Calculations with PBEsol, carried out in the unnamed code, yielded the volume per atom, bulk modulus and formation energy of the 14 crystals of space group P3m1 shown in the table.

| crystal | volume per atom (Å³) | bulk modulus (GPa) | formation energy (eV/atom) |
|---|---|---|---|
| V2WCN2 | 9.09 | 364.1 | -0.892 |
| TaWC | 12.92 | 301.4 | -0.395 |
| InB2N3 | 8.65 | 232.0 | -0.180 |
| Al2Ga3BN6 | 10.01 | 213.1 | -0.863 |
| B3AsPN | 10.36 | 182.0 | -0.068 |
| NbAlCO | 12.42 | 154.8 | -0.881 |
| GaIn5N6 | 14.80 | 140.9 | -0.055 |
| Al5InP6 | 21.22 | 82.9 | -0.499 |
| AlGaAsP3 | 20.67 | 67.8 | -0.138 |
| Ga4In2Sb3As3 | 27.44 | 54.6 | -0.166 |
| Hg6Se5S | 28.27 | 52.2 | -0.198 |
| HgCdSe2 | 28.50 | 51.4 | -0.383 |
| Hg2TeSe | 31.67 | 45.4 | -0.157 |
| Cd3Hg3Te4Se2 | 32.29 | 44.2 | -0.302 |

As a rule, crystals whose volume per atom is larger have a lower bulk modulus. An exception is formed by TaWC and Al2Ga3BN6: TaWC has the larger volume per atom (12.92 Å³ against 10.01 Å³), yet its bulk modulus is higher (301.4 GPa against 213.1 GPa). The bulk modulus ranges from 44.2 GPa for Cd3Hg3Te4Se2 to 364.1 GPa for V2WCN2. The ability to make all of these crystals is not demonstrated by such calculations, and some of them are known only on paper.